The table lists mean nearest-neighbour distance, band gap and surface energy for 12 films that contain indium. All values are calculated with PBE in VASP.

```
crystal            crystal structure    film  mean nearest-neighbour distance (Å)  band gap (eV)  surface energy (J/m²)
AlGaInAs3(010)                  Imm2   6.2 Å                                2.522          0.320                    0.6
AlGa2InAs4(11-20)                R3m   8.3 Å                                2.492          1.147                    0.5
In5SbAs2P2(100)                 Imm2   6.6 Å                                2.628          0.596                    0.5
Al2In3Sb3As2(100)               Imm2   6.7 Å                                2.669          0.157                    0.5
InAs(010)                  rock salt  12.3 Å                                2.786          0.000                    0.5
AlIn4As5(11-20)                  R3m   8.6 Å                                2.601          0.945                    0.4
Ga4InSb5(11-20)                  R3m   6.7 Å                                2.705          0.181                    0.4
Ga4InAs5(100)                   Imm2   4.1 Å                                2.454          1.488                    0.4
InAu2BiSb2(11-20)                R3m   7.0 Å                                2.767          0.000                    0.4
In2AuSn2(001)                   C2/m   6.4 Å                                2.964          0.000                    0.3
InCuTe2(110)                   I-42d   4.5 Å                                2.608          0.925                    0.2
In2AsN(11-20)                   P3m1   7.9 Å                                2.263          0.382                    0.2
```

Band gap tends to fall as mean nearest-neighbour distance rises in this table. Against the trend, AlIn4As5(11-20) has a larger mean nearest-neighbour distance than In2AsN(11-20), 2.601 Å against 2.263 Å, while its band gap of 0.945 eV is larger than the 0.382 eV of In2AsN(11-20). The same holds for In5SbAs2P2(100) against AlGaInAs3(010), where the mean nearest-neighbour distance is larger for In5SbAs2P2(100) (2.628 Å against 2.522 Å) while the band gap is larger (0.596 eV against 0.320 eV).